# Films with (110) faces: surface energy, ionisation energy, band gap and electron affinity

What follows is a table of 8 films with (110) faces, each given with its surface energy, ionisation energy, band gap and electron affinity. None of these figures was measured: they come from calculations with PBE, carried out in VASP 6.6.1.

| crystal | crystal structure | film | surface energy (J/m²) | ionisation energy (eV) | band gap (eV) | electron affinity (eV) |
|---|---|---|---|---|---|---|
| InAs(110) | zinc blende | 17.5 Å | 0.448 | 4.83 | 0.3 | 4.507 |
| AlAs(110) | zinc blende | 14.2 Å | 0.716 | 5.31 | 0.9 | 4.444 |
| LiBiI4(110) | Imma | 6.3 Å | 0.065 | 6.31 | 2.3 | 4.055 |
| MgZnTe2(110) | Pmc2_1 | 3.9 Å | 0.207 | 5.61 | 2.4 | 3.171 |
| ScAl2GaN4(110) | P4mm | 8.6 Å | 0.864 | 4.10 | 1.1 | 3.036 |
| AgBiO2(110) | Pmc2_1 | 7.0 Å | 0.078 | 3.94 | 1.2 | 2.731 |
| K2NaCl3(110) | I4/mmm | 6.2 Å | 0.102 | 6.30 | 4.8 | 1.484 |
| LiBO2(110) | I-42d | 8.9 Å | 0.719 | 6.51 | 5.5 | 1.009 |

Where the band gap is larger, the electron affinity is generally smaller. The tendency does not hold everywhere. For LiBiI4(110), the band gap is 2.3 eV, above the 1.1 eV of ScAl2GaN4(110), but the electron affinity of LiBiI4(110), 4.055 eV, is larger than that of ScAl2GaN4(110), 3.036 eV. The band gap ranges from 0.3 eV for InAs(110) to 5.5 eV for LiBO2(110).